Computed values for crystals that contain tantalum: volume per atom, density and density of states near the Fermi level

The table lists the volume per atom, density and density of states near the Fermi level of 9 crystals that contain tantalum. The values were calculated with rev-vdW-DF2 in CP2K. The column for mean atomic mass is taken from the formula of each crystal. It is not a calculated result.

| crystal | structure | volume per atom (Å³) | density (g/cm³) | DOS within 0.2 eV of the Fermi level (states/eV per atom) | mean atomic mass (u) |
|---|---|---|---|---|---|
| LiTa2AgS6 | Cmmm | 20.04 | 5.5 | 0.223 | 67 |
| TaPtSnS6 | P3m1 | 20.38 | 6.2 | 0.242 | 76 |
| TaSbSe4 | P-6m2 | 24.77 | 6.9 | 0.680 | 103 |
| TaSeS | P6_3mc | 21.02 | 7.7 | 0.807 | 97 |
| HfTaSi2 | P4/mmm | 17.91 | 9.6 | 0.507 | 104 |
| HfTaB2 | P4/mmm | 12.85 | 12.3 | 0.319 | 95 |
| Ta2Mo3 | C2/m | 16.52 | 13.1 | 0.558 | 130 |
| HfTaC2 | R-3m | 11.57 | 13.8 | 0.275 | 96 |
| Ta2PtW | P4/mmm | 16.69 | 18.4 | 0.809 | 185 |

Of the crystals in the table, TaSbSe4 has the largest volume per atom, at 24.77 Å³. HfTaC2 has the smallest, at 11.57 Å³. The table shows a tendency. The higher the density, the smaller the volume per atom, in most cases. TaSbSe4 goes against this tendency when set beside LiTa2AgS6. Its density is higher (6.9 g/cm³ against 5.5 g/cm³). Its volume per atom is larger (24.77 Å³ against 20.04 Å³). In TaSbSe4, each atom occupies more space than in LiTa2AgS6. Even so, TaSbSe4 is denser. Its atoms weigh 103 u on average, while those of LiTa2AgS6 weigh 67 u. As density is mass per volume, the heavier atoms account for the difference.